# Calculated substitution energy and gap between filled and empty levels for point defects in crystals that contain rubidium

This table holds the calculated substitution energy and gap between filled and empty levels of 6 point defects in crystals that contain rubidium. The calculations were done in CP2K 2026.2 at the PBE level.

```
crystal,crystal structure,defect,substitution energy (eV),gap between filled and empty levels (eV)
RbSn2AsBr2,P-6m2,"Cl-doped, cell of 24 atoms",-0.273,0.083
RbF,rock salt,"K-doped, cell of 32 atoms",-0.066,5.518
RbHfCuN2,P-4m2,"Zn-doped, cell of 30 atoms",0.173,0.000
RbCuTe,P4/nmm,"Zn-doped, +1% biaxial strain in the (001) plane, cell of 24 atoms",0.260,0.000
RbLaAl2As2,Pm,"Pb-doped, cell of 24 atoms",1.469,0.000
Rb2TiCl6,Fm-3m,"Ga-doped, cell of 36 atoms",4.544,0.000
```

In most cases, the crystal with the higher substitution energy has the smaller gap between filled and empty levels. An exception: K-doped RbF has a substitution energy of −0.066 eV and Cl-doped RbSn2AsBr2 one of −0.273 eV, so the substitution energy of K-doped RbF is higher. Even so, the gap between filled and empty levels of K-doped RbF (5.518 eV) is larger than that of Cl-doped RbSn2AsBr2 (0.083 eV).

All defects here are neutral. Their energies refer to atoms exchanged with the pure elements.